For 8 crystals that contain zinc, we calculate the mean nearest-neighbour distance, maximum atomic spin moment and formation energy with PBEsol, running the calculations in the unnamed plane-wave code, and collect the results in the table below. The mean atomic mass does not come from the calculations. It follows directly from the chemical formula.

```
crystal             mean nearest-neighbour distance (Å)  mean atomic mass (u)  max. spin moment of an atom (μB)  formation energy (eV/atom)
TiZn3NiSiO8 (R3m)                                1.8304                    33                              1.51                      -1.939
ZnCuSi2O6 (Cm)                                   1.7319                    28                              0.46                      -1.851
ZnCdCu2O4 (Pmm2)                                 2.0953                    46                              0.65                      -0.741
Zn2Cu5O7 (C2/m)                                  2.0743                    40                              0.18                      -0.690
Mn2ZnS3 (C2/c)                                   2.4867                    45                              3.85                      -0.473
Sr2Mn2ZnAs3 (I4mm)                               2.6992                    72                              2.66                      -0.309
Mn2ZnPd (P4/mmm)                                 2.6000                    70                              3.43                       0.030
ZnFe3 (Cu3Au type)                               2.5284                    58                              2.26                       0.043
```

Between TiZn3NiSiO8, at -1.939 eV/atom, and ZnFe3, at 0.043 eV/atom, lie the formation energies of all the other crystals. Where the formation energy is higher, the mean nearest-neighbour distance tends to be larger too. The trend does not hold for ZnFe3 and Sr2Mn2ZnAs3. The formation energy of ZnFe3 (0.043 eV/atom) exceeds that of Sr2Mn2ZnAs3 (-0.309 eV/atom), while the mean nearest-neighbour distance of ZnFe3 (2.5284 Å) is smaller than the 2.6992 Å of Sr2Mn2ZnAs3. The mean formation energy reaches -1.305 eV/atom in the 4 crystals that contain oxygen and -0.177 eV/atom in the remaining crystals.